Band gap, electron affinity and ionisation energy across sheets that contain selenium

These are calculated values, not measured ones: band gap, electron affinity and ionisation energy for 11 sheets that contain selenium, computed with LDA using CP2K 2026.2. The crystal structures were relaxed with PBE+D3(BJ) beforehand, and these calculations use those geometries.

| crystal | form | band gap (eV) | electron affinity (eV) | ionisation energy (eV) |
|---|---|---|---|---|
| GaSe | single layer | 1.869 | 4.06 | 5.92 |
| Ga3SeS2 | single layer | 1.966 | 4.15 | 6.12 |
| MoSe2 | 3 layers | 0.899 | 4.15 | 5.05 |
| As2Se3 | 4 layers | 0.586 | 4.54 | 5.13 |
| Mo2SeS3 | 2 layers | 1.149 | 4.55 | 5.70 |
| Sb2Se3 | single layer | 0.744 | 4.56 | 5.31 |
| In3TeSeS | single layer | 1.383 | 4.57 | 5.95 |
| BiSbTe2Se | 3 layers | 0.306 | 4.76 | 5.06 |
| ZnCd3Se4 | 5 layers | 0.763 | 5.08 | 5.84 |
| Sc4Te3Se3 | 2 layers | 0.413 | 5.23 | 5.64 |
| ZrSe2 | 4 layers | 0.147 | 5.53 | 5.66 |

The electron affinity ranges from 4.06 eV for GaSe up to 5.53 eV for ZrSe2. There is a tendency for the band gap to be smaller where the electron affinity is larger. An exception to this is In3TeSeS compared with As2Se3. Its electron affinity is larger (4.57 eV against 4.54 eV), and still its band gap (1.383 eV) is larger than that of As2Se3 (0.586 eV). As2Se3 and In3TeSeS have nearly the same electron affinity (4.54 eV and 4.57 eV), but clearly different band gaps: 0.586 eV and 1.383 eV.